Computed lattice parameter a, band gap and density of crystals of space group Fm-3m that contain magnesium

Using GPAW 26.7.0 and PBEsol, we determined the lattice parameter a, band gap and density of 9 crystals of space group Fm-3m that contain magnesium. The table summarizes these results.

\begin{tabular}{lrrr}
\hline
crystal & a (Å) & band gap (eV) & density (g/cm³) \\
\hline
Mg2OsH6 & 6.6077 & 3.3 & 5.6 \\
LiMg3 & 6.9803 & 0.0 & 1.6 \\
Li2MgZnH6 & 7.2759 & 0.5 & 1.9 \\
LaMg3 & 7.4221 & 0.0 & 3.4 \\
Mg2TaFeO6 & 7.5765 & 0.0 & 5.8 \\
K2MgZnH6 & 7.7540 & 0.2 & 2.5 \\
K2MgZnF6 & 8.0260 & 5.5 & 3.6 \\
RbKMg2F6 & 8.0559 & 7.1 & 3.6 \\
Mg2ScTaS6 & 9.6086 & 0.0 & 3.5 \\
\hline
\end{tabular}

The largest lattice parameter a in the table was found for Mg2ScTaS6, at 9.6086 Å, and the smallest for Mg2OsH6, at 6.6077 Å. Within this set of crystals, the lattice parameter a showed no clear dependence on the density. The 3 crystals that contain hydrogen had a mean lattice parameter a of 7.2125 Å, compared with 7.9449 Å for the others.